Crystals of three elements: maximum zone-centre phonon frequency without LO shift, elastic constant C11 and formation energy

This table gives the maximum zone-centre phonon frequency without LO shift, elastic constant C11 and formation energy of 19 crystals of three elements. The values come from PBE+D3(BJ) calculations run in VASP.

```
crystal,structure,"max. phonon at Γ, no LO shift (cm⁻¹)",C11 (GPa),formation energy (eV/atom)
Be2AsI,P3m1,615.8,130.66,-0.1438
HgPbSe2,R3m,169.4,47.92,-0.1508
SbAsSe3,R3m,226.1,104.17,-0.1905
Be2PI,P3m1,687.2,145.73,-0.2410
Cd2PI,R3m,297.2,67.03,-0.2683
PtIrO4,P-3m1,570.8,359.19,-0.4866
SiSeS,P3m1,515.9,182.87,-0.5086
Al2SeS,P-6m2,483.7,102.40,-0.7767
MoSeS,P-3m1,440.6,207.35,-0.8338
NaInI4,P3m1,157.0,24.79,-0.8549
CuSnO2,I4mm,493.1,128.16,-0.8792
TiTaSe4,P-6m2,312.5,151.11,-0.8950
SnPbBr6,R3,196.4,21.54,-0.9791
SnPbCl6,R3,286.1,22.99,-1.1401
BiIO,P4/nmm,428.4,102.65,-1.1915
ZrTiS4,P-3m1,368.2,140.39,-1.5049
HfTiS4,P-3m1,358.5,148.63,-1.5287
ZrHfS4,P-3m1,345.6,142.67,-1.6792
ScGaO3,P3m1,709.4,290.77,-2.6548
```

The elastic constant C11 ranges from 21.54 GPa for SnPbBr6 to 359.19 GPa for PtIrO4. In most cases, the crystal with the higher maximum zone-centre phonon frequency without LO shift also has the higher elastic constant C11. Some pairs break this pattern. Al2SeS and TiTaSe4 go against this tendency. Al2SeS has the higher maximum zone-centre phonon frequency without LO shift of the two (483.7 cm⁻¹ against 312.5 cm⁻¹). Yet its elastic constant C11 is lower (102.40 GPa against 151.11 GPa). Among the crystals, 3 contain lead. Their mean elastic constant C11 is 30.82 GPa, against 151.79 GPa for the rest.